Summary of substitution energy, change in volume per atom and distance to the site's neighbours in bismuth-doped crystals that contain tellurium

Here we give calculated substitution energy, change in volume per atom and distance to the site's neighbours for 13 bismuth-doped crystals that contain tellurium. All values come from PET-OMat-S+D3(BJ) runs in UPET 0.3.1.

```
crystal     crystal structure                                                                defect  substitution energy (eV)  change in volume (%)  mean distance to neighbours (Å)
Ga4TeSe2S                P3m1                                            Bi-doped, cell of 32 atoms                     1.225                −0.204                             2.75
MoTeSe                  P-6m2                                            Bi-doped, cell of 24 atoms                     1.069                 0.299                             2.86
Mo2TeSe3                 P3m1  Bi-doped, −1.5% biaxial strain in the (0001) plane, cell of 24 atoms                     1.724                 1.695                             2.83
WMoTeS3                  P3m1                                            Bi-doped, cell of 24 atoms                     0.823                 0.324                             2.89
ZnCdTeSe                  R3m                                            Bi-doped, cell of 28 atoms                     1.150                 2.755                             2.92
Sb2TeSe2                 R-3m                                            Bi-doped, cell of 35 atoms                     1.143                −1.090                             3.11
Cd2HgTe2S                P3m1                                            Bi-doped, cell of 24 atoms                     1.212                 0.424                             2.82
Mo2TeS3                  P3m1                                            Bi-doped, cell of 24 atoms                     0.811                 0.278                             2.90
ZnTe              zinc blende                                            Bi-doped, cell of 32 atoms                     1.787                 0.826                             2.64
Ga2TeSe                   R3m  Bi-doped, −1.2% biaxial strain in the (0001) plane, cell of 28 atoms                     1.515                 0.378                             2.72
WMo3Te4Se4               P3m1                                            Bi-doped, cell of 36 atoms                     1.081                 0.232                             2.84
CdHg4Te5                I-4m2                                            Bi-doped, cell of 30 atoms                     0.676                 2.115                             3.03
Cd5Te4S                   R3m                                            Bi-doped, cell of 30 atoms                     1.778                 0.748                             2.82
```

Of all entries, Bi-doped ZnTe has the highest substitution energy, at 1.787 eV, and Bi-doped CdHg4Te5 the lowest, at 0.676 eV. Broadly, a higher substitution energy goes with a smaller distance to the site's neighbours in this set. Compare Bi-doped ZnCdTeSe and Bi-doped MoTeSe: Bi-doped ZnCdTeSe has the higher substitution energy, 1.150 eV against 1.069 eV, yet its distance to the site's neighbours of 2.92 Å is larger than the 2.86 Å found for Bi-doped MoTeSe. A further case is Bi-doped Sb2TeSe2 against Bi-doped WMoTeS3. With 1.143 eV, Bi-doped Sb2TeSe2 has the higher substitution energy (against 0.823 eV), but its distance to the site's neighbours is larger, at 3.11 Å compared with 2.89 Å. For the defect energies, atoms are exchanged with the pure elements, and every defect is neutral.